## Crystals of two elements: Poisson's ratio, density, transverse speed of sound and elastic constant C11

For 8 crystals of two elements, the table gives the Poisson's ratio, density, transverse speed of sound and elastic constant C11 calculated with MACE-MPA-0 in MACE 0.3.16.

\begin{tabular}{lrrrr}
\hline
crystal & Poisson's ratio & density (g/cm³) & transverse speed of sound (km/s) & C11 (GPa) \\
\hline
Ba2Te3 (I4\_1md) & 0.3072 & 5.42 & 1.50 & 58.8 \\
InAg5 (P-62m) & 0.3560 & 9.69 & 1.52 & 100.8 \\
LuAg (CsCl type) & 0.2852 & 10.34 & 1.92 & 115.8 \\
Mo3Sb2 (R-3m) & 0.3524 & 9.19 & 1.83 & 134.4 \\
FeMo (CsCl type) & 0.4149 & 9.39 & 1.94 & 201.9 \\
AgPt3 (Cu3Au type) & 0.3577 & 18.11 & 1.80 & 235.6 \\
Co3Cu (P-6m2) & 0.3106 & 8.91 & 2.92 & 296.5 \\
ZrIr3 (Cu3Au type) & 0.2497 & 17.46 & 3.06 & 423.8 \\
\hline
\end{tabular}

With 3.06 km/s, ZrIr3 has the highest transverse speed of sound listed, while Ba2Te3 has the lowest at 1.50 km/s. As a rule, a higher transverse speed of sound goes with a higher elastic constant C11 in this table, though not in every case. Compared with AgPt3, LuAg has the higher transverse speed of sound (1.92 km/s against 1.80 km/s), yet its elastic constant C11, at 115.8 GPa against 235.6 GPa, is lower. Of the crystals in the table, 3 contain silver. Their mean transverse speed of sound is 1.75 km/s, while the remaining ones average 2.25 km/s.